# Point defects in crystals that contain oxygen compared by distance to the site's neighbours and change in volume per atom

The following values of the distance to the site's neighbours and change in volume per atom refer to 8 point defects in crystals that contain oxygen and were obtained from PET-OMAD-S calculations performed with UPET.

```
crystal,crystal structure,defect,mean distance to neighbours (Å),change in volume (%)
WO3,P4/nmm,"Nb-doped, cell of 32 atoms",1.931,1.129
WMoO6,P4mm,"Cr-doped, cell of 32 atoms",1.764,-1.540
Ga4GeO8,C2/m,"Al-doped, cell of 26 atoms",1.930,-1.444
AlAgO2,P6_3/mmc,6.25% S,2.247,4.152
NaIO4,I4_1/a,"Mg-doped, cell of 24 atoms",2.316,-8.770
SiO2,P4_2/mnm,"Al-doped, cell of 24 atoms",1.860,1.923
AuPO4,C2/c,12.5% Se,2.192,12.344
Ta2O5,Cmmm,3.33% Se,2.573,-0.316
```

The change in volume per atom does not appear to follow the distance to the site's neighbours in any systematic way for the crystals listed here. With 2.573 Å, Ta2O5 with 3.33% Se shows the largest distance to the site's neighbours of the set, while Cr-doped WMoO6, with 1.764 Å, shows the smallest.